For 14 crystals that contain magnesium we calculated the mean nearest-neighbour distance, band gap and density with optB88-vdW in CP2K, and the table collects the results. The mean atomic mass is not a calculated result. It follows directly from the formula.

```
crystal           mean nearest-neighbour distance (Å)  band gap (eV)  mean atomic mass (u)  density (g/cm³)
MgCO3 (R-3c)                                   1.4648            5.1                    17            2.925
Mg5ZnO6 (Cmmm)                                 2.1221            2.7                    24            4.008
Mg4ZrN4 (P-43m)                                2.1332            2.4                    27            3.304
MgSnO3 (R3m)                                   2.0600            0.0                    38            4.566
MgGaInO4 (R3m)                                 2.0143            1.8                    39            5.329
Mg4As2Se (P-6m2)                               2.5707            0.3                    47            2.727
MgSe (rock salt)                               2.7702            1.7                    52            4.033
Mg3ZnSe4 (Pm-3m)                               2.7549            0.0                    57            4.509
MgZnSe2 (P4/mmm)                               2.7374            0.0                    62            5.004
MgZnSe2 (P-4m2)                                2.5295            1.6                    62            4.036
MgZn3Se4 (Pm-3m)                               2.7214            0.0                    67            5.524
BaMg2As2 (P-3m1)                               2.8658            1.2                    67            4.013
MgTe (P4_2/mnm)                                2.8095            2.1                    76            3.451
MgAg2 (Cmcm)                                   2.8735            0.0                    80            7.228
```

The density and the band gap mostly pull in opposite directions here. Where the density is higher, the band gap is usually smaller. One pair that breaks the pattern is Mg5ZnO6 and Mg4As2Se. The density of Mg5ZnO6 is 4.008 g/cm³ and that of Mg4As2Se is 2.727 g/cm³, yet the band gap of Mg5ZnO6, 2.7 eV, is larger than the 0.3 eV of Mg4As2Se. Comparing MgGaInO4 with Mg3ZnSe4 likewise goes against the trend. With 5.329 g/cm³, MgGaInO4 has a higher density than Mg3ZnSe4 at 4.509 g/cm³, but MgGaInO4 ends up with a band gap of 1.8 eV, which is larger than the 0.0 eV we get for Mg3ZnSe4.